### Computed band gaps of selected crystals that contain bromine

Calculations with LDA in SIESTA provided the band gaps of the 10 crystals that contain bromine in the table. The calculations used crystal structures that had been relaxed with PBE. The mean atomic mass in the table is determined by the composition alone and is not an output of the calculations.

| crystal | structure | mean atomic mass (u) | band gap (eV) |
|---|---|---|---|
| TiBrCl | half-Heusler | 54.41 | 0.5 |
| In2CuSe3Br | P1 | 87.14 | 0.5 |
| Cs2ScInBr6 | Fm-3m | 90.50 | 2.4 |
| Cs2Cd2Br3Cl3 | P-6m2 | 83.67 | 2.9 |
| TiBrCl | Fddd | 54.41 | 0.4 |
| TiBrCl | Imma | 54.41 | 0.4 |
| Cs2GePbBr6 | P4/mmm | 102.51 | 1.0 |
| NaAg4Br5 | C2/m | 85.40 | 1.0 |
| MnPBr | Pca2_1 | 55.27 | 0.0 |
| K3BrCl2 | P3m1 | 44.68 | 4.1 |

The largest band gap in the table is found for K3BrCl2, with 4.1 eV. The smallest band gap is that of MnPBr, with 0.0 eV. The mean atomic mass and the band gap show no systematic relation here. A mean band gap of 0.4 eV is found for the 3 crystals that contain titanium, and one of 1.7 eV for the rest. As is usual for LDA, the calculated band gaps are expected to be smaller than measured gaps.